Fermi velocities of crystals of space group R-3m

The table below lists the Fermi velocities of 15 crystals of space group R-3m, which we calculate with PBEsol in CP2K. Unlike the other values, the mean atomic mass follows directly from the formula.

```
crystal  mean atomic mass (u)  mean Fermi velocity (×10⁵ m/s)
TaNbC2                   74.5                           7.640
Nb2CN                    53.0                           7.371
AgBiTe2                 143.0                           5.782
IrPb                    199.7                           4.857
ScNbC2                   40.5                           5.376
LiNiO2                   24.4                           1.694
LiMoO2                   33.7                           6.711
TaCrN2                   65.2                           5.231
YSc2                     59.6                           2.263
AlCu                     45.3                           9.081
Ba2N                     96.2                           2.882
Fe2PI                    67.4                           2.047
Zr2HC                    48.9                           4.311
FeRu                     78.5                           4.236
Ti2HC                    27.2                           3.351
```

The Fermi velocity ranges from 1.694 ×10⁵ m/s for LiNiO2 to 9.081 ×10⁵ m/s for AlCu. Sorting by mean atomic mass does not bring the Fermi velocity values into any clear order.